Each row holds one of 12 crystals of four elements, with its effective electron mass and band gap as calculated by PBEsol in VASP 6.6.1.

| crystal | structure | electron mass (mₑ) | band gap (eV) |
|---|---|---|---|
| AlTlAg2S4 | I-4 | 0.10 | 0.443 |
| MgPb2Se2S | Cmc2_1 | 0.18 | 0.937 |
| Mg5HgSe2S4 | P3m1 | 0.20 | 1.206 |
| YScAlN3 | Cm | 0.22 | 0.389 |
| YInCO | P6_3mc | 0.27 | 1.128 |
| Na2ZnPbO4 | C222_1 | 0.28 | 0.820 |
| Na3LuCdSe4 | P-43m | 0.31 | 0.951 |
| Al2Ga2InP5 | R3m | 0.38 | 1.142 |
| CsNaSeO4 | P-3m1 | 0.50 | 3.463 |
| Sc2AlIn2N5 | C2/m | 0.51 | 1.496 |
| Li2MnSiO4 | I-42m | 0.74 | 1.829 |
| LuTa4AgO12 | P-1 | 1.48 | 2.378 |

The band gap ranges from 0.389 eV for YScAlN3 to 3.463 eV for CsNaSeO4. The data show a tendency for the band gap to follow the effective electron mass, so crystals with a larger effective electron mass mostly show a larger band gap.

Na2ZnPbO4 and Mg5HgSe2S4 run against this tendency: Na2ZnPbO4 has the larger effective electron mass (0.28 mₑ against 0.20 mₑ), yet its band gap is smaller (0.820 eV against 1.206 eV). For the 5 crystals that contain oxygen, the band gap averages 1.924 eV, compared with 0.938 eV for the rest.